# Calculated surface energy and maximum atomic spin moment for films with (110) faces

This data set lists the surface energy and maximum atomic spin moment of 9 films with (110) faces, all calculated with PBE in VASP 6.6.1.

```
crystal        crystal structure    film  surface energy (J/m²)  max. spin moment of an atom (μB)
Fe3CoB2(110)                Fmm2   7.2 Å                    2.6                             2.701
AlFe2Co3(110)             P4/mmm   4.0 Å                    2.1                             2.775
Fe2CoCu(110)                Pmmm   8.3 Å                    2.0                             2.752
Al2CoNi(110)              P4/mmm   8.2 Å                    1.8                             0.357
MnAl2Cu(110)              P4/mmm   6.0 Å                    1.5                             3.076
Mn2NiAu(110)              P4/mmm   8.3 Å                    1.3                             3.933
CrAu4(110)                  I4/m   9.2 Å                    1.0                             3.626
GdZn(110)              CsCl type   7.7 Å                    1.0                             6.862
MnCrTe2(110)              P4/mmm  11.5 Å                    0.3                             4.210
```

GdZn(110) has the largest maximum atomic spin moment in this set, 6.862 μB, while Al2CoNi(110) has the smallest, 0.357 μB. In most cases, a crystal whose surface energy is higher has a maximum atomic spin moment that is smaller, although there are exceptions. Compare AlFe2Co3(110) with Al2CoNi(110). Although AlFe2Co3(110) has the higher surface energy (2.1 J/m², against 1.8 J/m² for Al2CoNi(110)), its maximum atomic spin moment of 2.775 μB is larger than the 0.357 μB of Al2CoNi(110). If the table is split into the 4 crystals that contain cobalt and the rest, the mean maximum atomic spin moment is 2.146 μB for the first group and 4.341 μB for the second.